Crystals that contain antimony: volume per atom and density

Using PET-OMAD-S in UPET, we calculated the volume per atom and density of 8 crystals that contain antimony, and the results are listed below. The column for mean atomic mass is taken from the formula of each crystal, not from the calculations.

| crystal | structure | mean atomic mass (u) | volume per atom (Å³) | density (g/cm³) |
|---|---|---|---|---|
| Al4SbP3 | P-43m | 40.3 | 22.38 | 2.992 |
| Al2Ga2SbN3 | Cm | 44.6 | 16.23 | 4.567 |
| Ca2MgCd3Sb4 | Cm | 92.9 | 27.75 | 5.558 |
| SbSe2 | C2/c | 93.2 | 27.33 | 5.665 |
| In6SbAs4P | R3 | 95.1 | 28.71 | 5.502 |
| CaCd2Sb2 | P-3m1 | 101.7 | 27.83 | 6.068 |
| MgHfSb2 | R-3m | 111.6 | 24.78 | 7.478 |
| La2BiSb | P4/mmm | 152.1 | 35.02 | 7.213 |

The table spans volume per atom values from 16.23 Å³ for Al2Ga2SbN3 up to 35.02 Å³ for La2BiSb. A higher mean atomic mass mostly comes with a larger volume per atom in this table, though not in every case. Counterexample: MgHfSb2, mean atomic mass 111.6 u, volume per atom 24.78 Å³, against Ca2MgCd3Sb4, mean atomic mass 92.9 u, volume per atom 27.75 Å³. The mean atomic mass is higher for MgHfSb2, the volume per atom smaller.